Crystals of space group Fm-3m: density and mean nearest-neighbour distance

Below are the density and mean nearest-neighbour distance of 12 crystals of space group Fm-3m, as calculated using optB86b-vdW in VASP.

| crystal | density (g/cm³) | mean nearest-neighbour distance (Å) |
|---|---|---|
| TiSnCl6 | 2.342 | 2.40 |
| TiSnH6 | 2.651 | 1.89 |
| TiSnF6 | 3.003 | 1.95 |
| TiSnBr6 | 3.377 | 2.56 |
| Ba2TiSnO6 | 6.619 | 2.17 |
| Ba2TiRuO6 | 6.693 | 2.16 |
| Ba2TlRuO6 | 7.710 | 2.18 |
| TiCu7 | 8.264 | 2.60 |
| TiPd7 | 11.084 | 2.76 |
| AlRu7 | 11.198 | 2.68 |
| AlRh7 | 11.321 | 2.69 |
| AlPt7 | 19.062 | 2.78 |

There is a general tendency for the mean nearest-neighbour distance to be larger where the density is higher. This does not hold for every pair. Ba2TiRuO6 has the higher density (6.693 g/cm³ against 2.342 g/cm³ for TiSnCl6), yet its mean nearest-neighbour distance is smaller: 2.16 Å against 2.40 Å. Ba2TlRuO6 and TiSnBr6 are a further exception: Ba2TlRuO6 has the higher density (7.710 g/cm³ against 3.377 g/cm³), yet its mean nearest-neighbour distance, at 2.18 Å, is smaller than that of TiSnBr6 at 2.56 Å. At the top of the range for mean nearest-neighbour distance is AlPt7, with 2.78 Å. At the bottom is TiSnH6, with 1.89 Å. Where a single element is exchanged for its heavier group neighbour, the mean nearest-neighbour distance goes up at each step (TiSnF6 1.95 Å, TiSnCl6 2.40 Å, TiSnBr6 2.56 Å).